## A table of crystals of space group P4/mmm with maximum zone-centre phonon frequency without LO shift and elastic constant C13

Here are 7 crystals of space group P4/mmm. We calculated their maximum zone-centre phonon frequency without LO shift and elastic constant C13 with r2SCAN, using the unnamed code.

| crystal | max. phonon at Γ, no LO shift (cm⁻¹) | C13 (GPa) |
|---|---|---|
| HfV3N4 | 658.28 | 146 |
| ZrAl6W | 374.26 | 55 |
| BaSrSbCl | 127.29 | 6 |
| YGaN2 | 568.36 | 105 |
| Sc2InN3 | 638.33 | 127 |
| Nb5Cr4W | 284.30 | 145 |
| TaWGe4 | 255.76 | 88 |

Which crystal has the highest maximum zone-centre phonon frequency without LO shift? That's HfV3N4, at 658.28 cm⁻¹. The lowest belongs to BaSrSbCl, at 127.29 cm⁻¹. Put the elastic constant C13 next to the maximum zone-centre phonon frequency without LO shift. Mostly, when one goes up, so does the other.

But look at Nb5Cr4W and YGaN2. Nb5Cr4W has the higher elastic constant C13, 145 GPa against 105 GPa. Yet its maximum zone-centre phonon frequency without LO shift is lower: 284.30 cm⁻¹ against 568.36 cm⁻¹. Compare HfV3N4 and Nb5Cr4W. The elastic constant C13 is almost the same, 146 GPa and 145 GPa. The maximum zone-centre phonon frequency without LO shift isn't: 658.28 cm⁻¹ against 284.30 cm⁻¹.